VASP 6.6.1 was used to compute the net spin moment per atom, volume per atom and formation energy of 7 crystals of three elements with PBE. The table collects the results. The mean atomic mass is simply worked out from the chemical formula, not from the calculations.

| crystal | structure | net moment per atom (μB) | volume per atom (Å³) | mean atomic mass (u) | formation energy (eV/atom) |
|---|---|---|---|---|---|
| IrCo3C | Pm-3m | 0.9 | 10.81 | 76 | 0.272 |
| Co3IrRu3 | P3m1 | 0.6 | 12.81 | 96 | 0.084 |
| RbNiCl3 | P6_3/mmc | 0.4 | 26.11 | 50 | -1.216 |
| GaTl2Ni3 | P6_3/mmc | 0.0 | 15.70 | 109 | 0.101 |
| Y2FeSi2 | C2/m | 0.0 | 18.93 | 58 | -0.721 |
| CrTlNi4 | P3m1 | 0.0 | 13.19 | 82 | 0.196 |
| Ga9NiRh | Pc | 0.0 | 16.53 | 72 | -0.250 |

In most cases, the crystal with the larger volume per atom has the lower formation energy. Not every crystal fits. GaTl2Ni3 has a larger volume per atom than Co3IrRu3, 15.70 Å³ against 12.81 Å³. Yet its formation energy is higher, 0.101 eV/atom against 0.084 eV/atom. RbNiCl3 has the largest volume per atom in the table, at 26.11 Å³. IrCo3C has the smallest, at 10.81 Å³.

PBE usually gives volumes slightly larger than measured. Its densities are therefore slightly too low.